Using the unnamed code at the r2SCAN+rVV10 level, I obtained the formation energy, mean nearest-neighbour distance, density and density of states near the Fermi level for 7 crystals that contain magnesium, as tabulated below.

| crystal | structure | formation energy (eV/atom) | mean nearest-neighbour distance (Å) | density (g/cm³) | DOS within 0.2 eV of the Fermi level (states/eV per atom) |
|---|---|---|---|---|---|
| LiMg2P2 | I4/mmm | -0.447 | 2.6948 | 1.986 | 0.388 |
| MgSc | CsCl type | -0.054 | 3.1087 | 2.486 | 1.064 |
| MgB2 | P6/mmm | -0.186 | 2.0103 | 2.671 | 0.218 |
| BaMg4Si3 | P4/mmm | -0.348 | 2.7653 | 2.921 | 0.109 |
| MgSc2N | P6_3/mmc | -1.110 | 2.4701 | 3.003 | 0.927 |
| MgNiSb | half-Heusler | -0.432 | 2.6037 | 6.256 | 0.461 |
| MgGa3Ni4 | R-3m | -0.362 | 2.4427 | 8.011 | 0.422 |

Within this table, the mean nearest-neighbour distance and the density of states near the Fermi level appear to be unrelated. A nearly identical mean nearest-neighbour distance (2.4701 Å for MgSc2N, 2.4427 Å for MgGa3Ni4) does not imply a similar density of states near the Fermi level: the values are 0.927 states/eV per atom and 0.422 states/eV per atom. Of all entries, MgSc has the highest density of states near the Fermi level (1.064 states/eV per atom) and BaMg4Si3 the lowest (0.109 states/eV per atom).